# Table of change in volume per atom, substitution energy and maximum gap near the Fermi level for point defects in crystals that contain tin

Calculations with PBEsol, performed in VASP 6.6.1, provide the change in volume per atom, substitution energy and maximum gap near the Fermi level of the 10 point defects in crystals that contain tin shown below.

```
crystal    crystal structure                                                             defect  change in volume (%)  substitution energy (eV)  max. gap near the Fermi level (eV)
K2SnCl6               P2_1/c                                         Na-doped, cell of 36 atoms                 -0.22                     0.651                                2.91
Li2WSnO6                  R3                                         Cd-doped, cell of 40 atoms                  3.24                     3.404                                2.59
MgSnO3                   R-3                                         Ga-doped, cell of 40 atoms                  0.54                     3.241                                2.32
SiGeSn2O8               Cmmm                                         Al-doped, cell of 24 atoms                 -3.31                    -2.227                                1.99
HfSn3O8                 Pmmm                                         Ga-doped, cell of 24 atoms                 -1.42                     1.760                                1.75
Si3SnC4                P-43m                                         Al-doped, cell of 32 atoms                 -1.74                    -0.892                                1.58
Mg2SiSnN4                I-4  Sb-doped, +3% biaxial strain in the (001) plane, cell of 32 atoms                  4.04                     5.004                                1.51
TiNiSn          half-Heusler                                         Nb-doped, cell of 24 atoms                  0.39                     0.906                                0.50
GeSnO4               P-42_1m                                         Bi-doped, cell of 24 atoms                  3.37                     2.986                                0.44
Si3Sn2C5                 R3m                                         Bi-doped, cell of 30 atoms                  3.88                     3.736                                0.29
```

As a rule, though with some exceptions, the substitution energy is higher for crystals whose change in volume per atom is larger. Compared with Ga-doped HfSn3O8, Na-doped K2SnCl6 has a larger change in volume per atom (-0.22 % versus -1.42 %) but a lower substitution energy (0.651 eV versus 1.760 eV), contrary to the general pattern. Of the crystals listed, Sb-doped Mg2SiSnN4 has the largest change in volume per atom, at 4.04 %, and Al-doped SiGeSn2O8 has the smallest, at -3.31 %. Only neutral defects are treated, and the energies assume exchange of atoms with the pure elements.